The elastic constant C33 and mean nearest-neighbour distance of 9 crystals that contain nitrogen were computed with PET-OMat-S+D3(BJ). UPET was used for all runs, and the table shows the results.

| crystal | C33 (GPa) | mean nearest-neighbour distance (Å) |
|---|---|---|
| Ge3N4 (P6_3/m) | 399 | 1.8419 |
| ZnSiN2 (R3m) | 366 | 1.7811 |
| GaIn2B3P3N3 (P31m) | 375 | 1.8018 |
| Si5CN8 (I-4) | 439 | 1.6436 |
| ScN (P6_3/mmc) | 364 | 2.1373 |
| YAlGa2N4 (I-4) | 182 | 1.9700 |
| YSc4Al2N7 (R3m) | 442 | 2.1878 |
| ZnCdNCl (P3m1) | 64 | 2.1174 |
| ScIn5N6 (P31m) | 200 | 2.1390 |

At the top of the range in mean nearest-neighbour distance is YSc4Al2N7, with 2.1878 Å. At the bottom is Si5CN8, with 1.6436 Å. The data give no clear trend between the mean nearest-neighbour distance and the elastic constant C33. The mean nearest-neighbour distance of ScN is 2.1373 Å, close to the 2.1390 Å of ScIn5N6. The elastic constant C33, however, is 364 GPa for ScN and 200 GPa for ScIn5N6.